### Point defects in crystals that contain hafnium: maximum atomic spin moment and maximum gap near the Fermi level

The table below lists the maximum atomic spin moment and maximum gap near the Fermi level of 7 point defects in crystals that contain hafnium, all calculated with PBE in VASP.

| crystal | crystal structure | defect | max. spin moment of an atom (μB) | max. gap near the Fermi level (eV) |
|---|---|---|---|---|
| ZrHf3O8 | I-42m | Hf vacancy (site 2 of 2), cell of 23 atoms | 0.555 | 3.743 |
| HfTiO4 | Cm | O vacancy (next to 3 Ti), cell of 35 atoms | 0.256 | 3.042 |
| HfO2 | P2_1/c | 12.5% N | 0.461 | 2.829 |
| Zr2HfTiO8 | Pm | Cu-doped, cell of 48 atoms | 0.457 | 2.085 |
| Hf2SiSnO8 | I-4m2 | Si vacancy, cell of 47 atoms | 0.613 | 2.070 |
| HfVO4 | Pmn2_1 | Hf-on-V antisite, cell of 24 atoms | 1.015 | 1.068 |
| Zr3Hf3N4O6 | Cm | Si-doped, cell of 32 atoms | 0.120 | 0.811 |

The maximum gap near the Fermi level spans from 0.811 eV for Si-doped Zr3Hf3N4O6 up to 3.743 eV for the Hf vacancy in ZrHf3O8. Comparing the maximum atomic spin moment with the maximum gap near the Fermi level row by row, no consistent pattern shows up.